### Degree of spin polarisation near the Fermi level, maximum atomic spin moment and formation energy of crystals that contain selenium

I calculated the degree of spin polarisation near the Fermi level, maximum atomic spin moment and formation energy of 10 crystals that contain selenium with PBE+D3(BJ), using GPAW 26.7.0, and the table lists the results. Mean atomic masses are taken from the formula of each crystal. They are not calculated results.

| crystal | structure | mean atomic mass (u) | degree of spin polarisation (%) | max. spin moment of an atom (μB) | formation energy (eV/atom) |
|---|---|---|---|---|---|
| ScVSe2S2 | P3m1 | 53 | 9.53 | 0.85 | −0.9858 |
| VInSe2S2 | P3m1 | 65 | 23.94 | 0.84 | −0.4202 |
| V2SeS3 | P3m1 | 46 | 28.19 | 0.72 | −0.9175 |
| VSeS | P6_3mc | 54 | 35.30 | 0.74 | −0.8480 |
| VTeSe | R3m | 86 | 36.44 | 0.76 | −0.4929 |
| TiVTe2Se2 | Pm | 85 | 41.75 | 1.17 | −0.7044 |
| VSn2Se4S2 | Cm | 74 | 61.66 | 1.14 | −0.4721 |
| HfVSe2S2 | P-3m1 | 75 | 68.91 | 1.17 | −1.0562 |
| VSn2Se2S4 | P3m1 | 64 | 79.83 | 1.19 | −0.5492 |
| VAgP2Se6 | C2 | 69 | 99.78 | 1.83 | −0.2292 |

No crystal here exceeds the degree of spin polarisation near the Fermi level of VAgP2Se6, which is 99.78 %, and none falls below that of ScVSe2S2, which is 9.53 %. On the whole, the maximum atomic spin moment is larger where the degree of spin polarisation near the Fermi level is higher. Compare VSeS and ScVSe2S2. Although the degree of spin polarisation near the Fermi level of VSeS (35.30 %) is higher than that of ScVSe2S2 (9.53 %), the maximum atomic spin moment of VSeS (0.74 μB) is smaller than that of ScVSe2S2 (0.85 μB).